Here are density, formation energy and mean nearest-neighbour distance for 17 crystals of space group I4/mmm. None of these are measured. They were calculated with RPBE in SIESTA. With RPBE, volumes tend to come out slightly too large. Densities are then slightly too low.

```
crystal,density (g/cm³),formation energy (eV/atom),mean nearest-neighbour distance (Å)
TaAl3,6.8,-0.3222,2.7347
Hf2Cu,12.0,-0.1465,2.8788
MgN2,2.7,0.2478,1.5919
Al3W,7.2,-0.1009,2.7198
Hf2Ag,12.1,-0.1086,3.0554
Ta2O5,5.4,-2.6666,1.9258
CaN2,2.8,-0.5368,1.6500
LiHf2,9.4,0.1476,3.0581
ZnN2,2.4,1.1010,1.4133
Al2Co,4.8,-0.4095,2.5216
V2O5,2.7,-2.0593,1.8007
Al3Mo,4.8,-0.2591,2.6975
Hf2Au,14.6,-0.4402,3.0053
Nb2O5,3.2,-2.4867,1.9292
BaCo2As2,6.5,-0.5661,2.5935
SrN2,3.9,-0.5620,1.7072
Hf2Pd,12.8,-0.5067,2.9156
```

Hf2Au has the highest density, at 14.6 g/cm³. ZnN2 has the lowest, at 2.4 g/cm³. As a rule, a higher density comes with a larger mean nearest-neighbour distance. The rule is not strict.

Compare Hf2Pd with LiHf2. Hf2Pd has the higher density: 12.8 g/cm³ against 9.4 g/cm³. Its mean nearest-neighbour distance is smaller, though: 2.9156 Å against 3.0581 Å. In the series V2O5 2.7 g/cm³, Nb2O5 3.2 g/cm³, Ta2O5 5.4 g/cm³, one element moves down its group. The density rises steadily. Consider the 5 crystals that contain hafnium. On average their density is 12.2 g/cm³. The remaining crystals average 4.4 g/cm³.